**Electron affinity, ionisation energy and band gap computed for sheets that contain bromine**

The table lists the electron affinity, ionisation energy and band gap of 11 sheets that contain bromine. All values were calculated with PBEsol+D3(BJ) in GPAW. The geometries used here come from an earlier relaxation with PBE+D3(BJ).

\begin{tabular}{lrrrr}
\hline
crystal & form & electron affinity (eV) & ionisation energy (eV) & band gap (eV) \\
\hline
GaCuBr4 & single layer & 4.49 & 4.784 & 0.30 \\
MgGeBr6 & single layer & 5.44 & 6.932 & 1.49 \\
Bi2BrClO2 & 2 layers & 4.87 & 7.087 & 2.21 \\
LiBiBr4 & 2 layers & 4.56 & 6.953 & 2.39 \\
SbBr3 & single layer & 4.29 & 6.709 & 2.42 \\
LiBiBr2Cl2 & 5 layers & 4.26 & 6.767 & 2.50 \\
Cd3HgBr3Cl5 & single layer & 4.68 & 7.390 & 2.71 \\
MgZnBr4 & single layer & 3.70 & 7.147 & 3.45 \\
AlBr3 & 3 layers & 2.84 & 6.550 & 3.71 \\
CaHBr & single layer & 2.86 & 6.974 & 4.11 \\
Mg2BrCl3 & single layer & 2.38 & 8.162 & 5.78 \\
\hline
\end{tabular}

Mg2BrCl3 shows the largest band gap in the table, with 5.78 eV. GaCuBr4 lies at the other end, with 0.30 eV. The data show a tendency for the electron affinity and the band gap to move in opposite directions. A crystal with a larger electron affinity mostly has a smaller band gap. Bi2BrClO2 runs against this tendency when compared with GaCuBr4. Its electron affinity is larger, with 4.87 eV as opposed to 4.49 eV. Its band gap, however, is larger, with 2.21 eV as opposed to 0.30 eV.